# Maximum gap near the Fermi level and defect formation energy of point defects in crystals that contain chromium

The table lists 12 point defects in crystals that contain chromium with their maximum gap near the Fermi level and defect formation energy. All values were calculated with r2SCAN in VASP 6.6.1.

| crystal | crystal structure | defect | max. gap near the Fermi level (eV) | defect formation energy (eV) |
|---|---|---|---|---|
| CrPb2O5 | C2/m | H interstitial, cell of 33 atoms | 1.029 | -0.01 |
| KCrO2 | C2/m | K vacancy, cell of 31 atoms | 2.380 | 1.34 |
| Cr2CdSe4 | spinel | Cd-on-Cr antisite, cell of 28 atoms | 0.408 | 1.78 |
| CrFeO3 | R-3 | Fe-on-Cr antisite, cell of 40 atoms | 0.858 | 1.79 |
| CrCuS2 | R3m | S interstitial, cell of 29 atoms | 0.539 | 1.90 |
| CrGeTe3 | – | Te-on-Cr antisite, sheet, cell of 30 atoms | 0.813 | 2.29 |
| CrAl3Cd2S8 | R-3m | N interstitial, cell of 29 atoms | 1.230 | 2.68 |
| Cr4AlCuSe8 | F-43m | Cu-on-Se antisite (next to 3 Cr and 1 Cu), cell of 28 atoms | 0.557 | 3.55 |
| CrGaO3 | R3c | O vacancy, cell of 39 atoms | 1.204 | 5.31 |
| Cr2CdS4 | spinel | Cr vacancy, cell of 27 atoms | 0.517 | 5.54 |
| Cr2CoO4 | spinel | O vacancy, cell of 27 atoms | 1.058 | 5.62 |
| MgCr2O4 | I4_1/amd | Mg vacancy, cell of 27 atoms | 2.350 | 7.08 |

The maximum gap near the Fermi level says little about the defect formation energy here. The two do not follow each other in any clear way. Each defect carries no charge. The energies assume atoms are exchanged with the pure elements.